Calculated mean nearest-neighbour distance, formation energy and band gap of crystals of space group Cm that contain sulfur

The following table holds calculated values. It gives the mean nearest-neighbour distance, formation energy and band gap for 16 crystals of space group Cm that contain sulfur. The calculations used LDA in SIESTA.

\begin{tabular}{lrrr}
\hline
crystal & mean nearest-neighbour distance (Å) & formation energy (eV/atom) & band gap (eV) \\
\hline
Ta2PdSeS5 & 2.397 & -1.037 & 0.0 \\
ZnCu2SnSe3S & 2.333 & -0.332 & 0.0 \\
Hf2TiSnSe4S4 & 2.510 & -1.210 & 0.0 \\
CdPbS2 & 2.742 & -0.665 & 0.8 \\
Cd3Te2S & 2.623 & -0.394 & 0.3 \\
Zn3SeS2 & 2.326 & -0.772 & 1.9 \\
CdCu2SnSe3S & 2.364 & -0.321 & 0.0 \\
Ge3Sn3Te3Se2S & 2.822 & -0.317 & 0.2 \\
TaWS4 & 2.411 & -1.224 & 0.0 \\
Zn4TeS3 & 2.354 & -0.609 & 1.0 \\
BiSb2AsTe4S2 & 2.756 & -0.188 & 0.2 \\
Mg2Sn2SeS3 & 2.699 & -0.999 & 0.6 \\
Cd6Te4SeS & 2.654 & -0.380 & 0.3 \\
Pt3TeSe4S & 2.490 & -0.371 & 0.0 \\
Al3Se2S & 2.374 & -0.814 & 1.1 \\
MgZn3Se2S2 & 2.371 & -0.863 & 1.6 \\
\hline
\end{tabular}

Among these crystals, the mean nearest-neighbour distance is largest for Ge3Sn3Te3Se2S (2.822 Å). It is smallest for Zn3SeS2 (2.326 Å). Sorting these crystals by mean nearest-neighbour distance gives no clear pattern in the formation energy. ZnCu2SnSe3S and Zn3SeS2 have nearly the same mean nearest-neighbour distance, 2.333 Å and 2.326 Å. Their formation energy differs clearly, with −0.332 eV/atom against −0.772 eV/atom.